We used UPET with PET-OMat-S to calculate the elastic constant C11, volume per atom and density of 6 crystals of space group Pn-3m, and the table summarizes what came out. The mean atomic mass needs no calculation, as it follows from the formula alone.

| crystal | C11 (GPa) | mean atomic mass (u) | volume per atom (Å³) | density (g/cm³) |
|---|---|---|---|---|
| Cu2O | 100.0 | 47.70 | 13.093 | 6.049 |
| Ag2O | 69.5 | 77.25 | 18.565 | 6.909 |
| Cu3Sb2 | 76.1 | 86.83 | 21.138 | 6.821 |
| Na2O | 35.5 | 20.66 | 21.539 | 1.593 |
| Hg3As2 | 45.6 | 150.32 | 28.359 | 8.802 |
| Cd3Sb2 | 42.0 | 116.15 | 32.277 | 5.976 |

- The elastic constant C11 is highest for Cu2O (100.0 GPa) and lowest for Na2O (35.5 GPa).
- As a rule, though not in every case, the crystals with a higher elastic constant C11 are those with a smaller volume per atom.
- A counterexample is Cu3Sb2, whose elastic constant C11 (76.1 GPa) is higher than that of Ag2O (69.5 GPa) but whose volume per atom (21.138 Å³) is larger than the value for Ag2O (18.565 Å³).